Below are calculated values of the band gaps for 11 crystals of three elements, obtained with optB86b-vdW in VASP. All structures were relaxed with PBE before these calculations. The mean atomic mass is not a result of the calculations but follows directly from the formula.

\begin{tabular}{lrrr}
\hline
crystal & structure & mean atomic mass (u) & band gap (eV) \\
\hline
Al4GaN5 & R3m & 24.77 & 2.97 \\
TiVSi4 & F222 & 35.19 & 0.00 \\
Si2GeC & P3m1 & 35.20 & 0.00 \\
SrTiO3 & P4mm & 36.70 & 1.84 \\
Nb3MoSi8 & P2/m & 49.95 & 0.00 \\
SnTe2O6 & Pa-3 & 52.21 & 3.24 \\
LiGaSe2 & Ama2 & 58.65 & 0.31 \\
HfCo2Si2 & I4/mmm & 70.51 & 0.00 \\
TaCoSi2 & Pmmm & 74.01 & 0.00 \\
TaBiO4 & Cmmm & 75.65 & 1.81 \\
HfPb4O6 & R-3c & 100.30 & 1.57 \\
\hline
\end{tabular}

Sorting the crystals by mean atomic mass gives no clear ordering of the band gap.